# Calculated distance to the site's neighbours and change in volume per atom of point defects in crystals that contain hafnium

The table lists the distance to the site's neighbours and change in volume per atom of 11 point defects in crystals that contain hafnium, calculated with PBE in VASP.

| crystal | crystal structure | defect | mean distance to neighbours (Å) | change in volume (%) |
|---|---|---|---|---|
| Rb2Hf2O5 | P4/mmm | Na-doped, cell of 36 atoms | 3.19 | -0.91 |
| Hf5Al2C3 | R-3m | N-doped, cell of 30 atoms | 2.26 | -0.83 |
| HfSiC2 | P6_3mc | 6.25% N | 2.02 | -0.76 |
| BaSrZrHfO6 | I-4 | Nb-doped, cell of 40 atoms | 2.06 | -0.73 |
| HfRh3 | Cu3Au type | Ta-doped, cell of 32 atoms | 2.75 | -0.47 |
| Hf2S | Cmcm | Cl-doped, −0.75% biaxial strain in the (11-20) plane, cell of 24 atoms | 2.67 | -0.14 |
| Hf4N3 | R3m | 6.25% Zr | 2.29 | 0.25 |
| HfO2 | Pca2_1 | 12.5% Zr | 2.17 | 0.40 |
| Hf4C3N | R-3m | 25% Zr | 2.35 | 1.08 |
| HfSiO4 | I4_1/amd | In-doped, cell of 36 atoms | 2.28 | 1.25 |
| HfPd2 | I4/mmm | 20% Y, +2.4% biaxial strain in the (001) plane | 2.96 | 1.64 |

The largest change in volume per atom belongs to HfPd2 with 20% Y, at 1.64 %, and the smallest change in volume per atom to Na-doped Rb2Hf2O5, at -0.91 %. Here the change in volume per atom does not follow the distance to the site's neighbours in any clear pattern. Compare N-doped Hf5Al2C3 (distance to the site's neighbours 2.26 Å, change in volume per atom -0.83 %) with In-doped HfSiO4 (distance to the site's neighbours 2.28 Å, change in volume per atom 1.25 %): close in distance to the site's neighbours, clearly apart in change in volume per atom.